Crystals that contain nitrogen compared by formation energy and mean nearest-neighbour distance

The table below lists 19 crystals that contain nitrogen with their formation energy and mean nearest-neighbour distance, all of them calculated with WC in SIESTA.

```
crystal	formation energy (eV/atom)	mean nearest-neighbour distance (Å)
Li4HN (I4_1/a)	-0.53	1.9266
ZrHfTi4N6 (Cm)	-2.13	2.1068
TiMo3N4 (P2/m)	-1.13	2.1454
HfTaVN3 (P3m1)	-1.58	2.1528
NbMo3N4 (P2/m)	-0.97	2.1736
HfNb7N8 (P2/m)	-1.49	2.1750
HfNb5C3N3 (Cm)	-1.15	2.1819
Zr3TiN4 (P4/mmm)	-2.12	2.1928
TaW2N3 (P-6m2)	-0.81	2.1970
Hf2TiN3 (P-3m1)	-2.16	2.1980
HfTaNbN3 (P3m1)	-1.61	2.2025
ZrNbN2 (Imma)	-1.78	2.2330
ScInN2 (C2/c)	-1.16	2.2444
CaMgHN (I-4m2)	-0.85	2.2507
Sc5In2N7 (R-3m)	-1.65	2.2512
ScInN2 (P4/mmm)	-1.09	2.2897
In3SbN2 (I-4m2)	0.10	2.3239
Zr4Sn2CN (P-3m1)	-1.15	2.4815
Ca2AuN (Cmcm)	-1.00	2.4958
```

Knowing the formation energy of a crystal here doesn't tell you much about its mean nearest-neighbour distance, since the two aren't related in any obvious way. If you run down the column, Ca2AuN has the largest mean nearest-neighbour distance at 2.4958 Å, and Li4HN has the smallest at 1.9266 Å.

Whether all of these crystals can be made is not something this kind of calculation shows, and some of them exist only on paper.